**Crystals of space group I-4: formation energy and lattice parameter a**

I calculated the formation energy and lattice parameter a of 8 crystals of space group I-4 with r2SCAN+rVV10 in the unnamed plane-wave code, and the table below lists the results.

| crystal | formation energy (eV/atom) | a (Å) |
|---|---|---|
| ZnSnPbSe4 | -0.46 | 5.65 |
| AlCu2BS4 | -0.76 | 5.10 |
| SrMgMoPbO6 | -2.50 | 5.56 |
| Sc2TaBiO8 | -2.83 | 5.05 |
| Zr2GeSnO8 | -2.84 | 4.98 |
| Zr2SiGeO8 | -3.15 | 4.80 |
| Hf2SiGeO8 | -3.17 | 4.78 |
| Zr2TiGeO8 | -3.24 | 4.91 |

Where the lattice parameter a is larger, the formation energy is usually higher too. The rule is not strict. Compare SrMgMoPbO6 and AlCu2BS4. The lattice parameter a of SrMgMoPbO6 is larger (5.56 Å against 5.10 Å), and still its formation energy is lower (-2.50 eV/atom against -0.76 eV/atom). The formation energy runs from -3.24 eV/atom for Zr2TiGeO8 up to -0.46 eV/atom for ZnSnPbSe4. Taking only the 4 crystals that contain germanium, I get a mean formation energy of -3.10 eV/atom. The others give -1.64 eV/atom.